This table lists the maximum gap near the Fermi level and substitution energy of 8 point defects in crystals that contain oxygen, which I calculated with PBE in GPAW 26.7.0.

```
crystal	crystal structure	defect	max. gap near the Fermi level (eV)	substitution energy (eV)
Sr2ZrHfO6	I4/m	K-doped, cell of 40 atoms	3.843	4.214
HfSnO4	Cmmm	N-doped, cell of 24 atoms	0.977	5.083
TaNO	P2_1/c	Mo-doped, cell of 24 atoms	1.186	3.259
Zr2SiGeO8	I-4	Bi-doped, cell of 24 atoms	2.988	8.187
AlIn3O6	R3	Si-doped, cell of 40 atoms	1.371	1.813
ScSbO4	Cmmm	Y-doped, cell of 24 atoms	1.427	0.153
Mg2Se3C2O3	C2	N-doped, cell of 30 atoms	1.411	3.350
TaNbO5	Pmm2	Ti-doped, cell of 28 atoms	1.801	1.380
```

The maximum gap near the Fermi level is largest for K-doped Sr2ZrHfO6, at 3.843 eV, and smallest for N-doped HfSnO4, at 0.977 eV. The maximum gap near the Fermi level and the substitution energy do not follow each other in any clear way here.